We calculated elastic constant C11, elastic constant C44, transverse speed of sound and density for 12 crystals that contain zirconium. The method was EAM and the program was LAMMPS. The results are collected in the table below.

```
crystal              C11 (GPa)  C44 (GPa)  transverse speed of sound (km/s)  density (g/cm³)
MgZr2Ti (P4/mmm)        167.64         52                             2.563            4.998
ZrFe2 (cubic Laves)     328.55        111                             3.521            8.213
ZrCo2 (cubic Laves)     228.07         76                             2.771            8.340
Zr2FeNi3 (R-3m)         281.49         61                             2.936            8.497
ZrMo2 (cubic Laves)     347.55         89                             3.218            8.664
ZrCu2Pd (P4/mmm)        211.99         81                             1.952            9.040
Zr2FePd3 (R-3m)         304.87         51                             2.544            9.248
ZrAg5 (F-43m)           145.08         43                             1.960            9.561
ZrAg5 (P4/mmm)          129.59         52                             1.636            9.588
Zr2CuPt (P4/mmm)        148.90         69                             1.934           10.172
ZrPd5 (F-43m)           231.31         57                             2.119           10.427
Zr2FeAu3 (R-3m)         250.59         35                             1.810           12.680
```

- Sorting the rows by density reveals a pattern. Crystals whose density is higher tend to have a transverse speed of sound that is lower, though not in every case.
- Not every pair fits. Compare ZrMo2 (density 8.664 g/cm³, transverse speed of sound 3.218 km/s) with MgZr2Ti (density 4.998 g/cm³, transverse speed of sound 2.563 km/s). The density is higher for ZrMo2, and yet the transverse speed of sound is higher.
- The transverse speed of sound is highest for ZrFe2 (3.521 km/s) and lowest for ZrAg5 (P4/mmm) (1.636 km/s).